# Computed mean nearest-neighbour distance and surface energy for a set of films with (11-20) faces

The table below lists the mean nearest-neighbour distance and surface energy of 9 films with (11-20) faces, as calculated with PET-OMAD-S in UPET 0.3.1.

| crystal | crystal structure | film | mean nearest-neighbour distance (Å) | surface energy (J/m²) |
|---|---|---|---|---|
| Hg2AsI(11-20) | R3m | 9.0 Å | 2.59 | 0.08 |
| MgCd3Te2S2(11-20) | R3m | 8.7 Å | 2.57 | 0.27 |
| ZnCd4Te5(11-20) | R3m | 6.8 Å | 2.72 | 0.27 |
| SnTeSe(11-20) | P3m1 | 10.3 Å | 2.74 | 0.36 |
| GaInAs2(11-20) | P3m1 | 10.4 Å | 2.50 | 0.47 |
| AlGa2As2P(11-20) | P3m1 | 4.0 Å | 2.35 | 0.63 |
| SiGe6C(11-20) | P3m1 | 3.8 Å | 2.19 | 0.75 |
| AlGaO3(11-20) | R-3 | 7.3 Å | 1.85 | 1.72 |
| ZrHfCN(11-20) | R3m | 6.5 Å | 2.11 | 3.19 |

Of the crystals listed, SnTeSe(11-20) has the largest mean nearest-neighbour distance, 2.74 Å, and AlGaO3(11-20) has the smallest mean nearest-neighbour distance, 1.85 Å. The mean nearest-neighbour distances roughly run against the surface energies, with the smaller mean nearest-neighbour distances found mostly among the crystals of higher surface energy. Compare SnTeSe(11-20) and Hg2AsI(11-20): the surface energy is higher for SnTeSe(11-20) (0.36 J/m² against 0.08 J/m²), whereas the mean nearest-neighbour distance of SnTeSe(11-20) is larger (2.74 Å against 2.59 Å). This does not follow the tendency.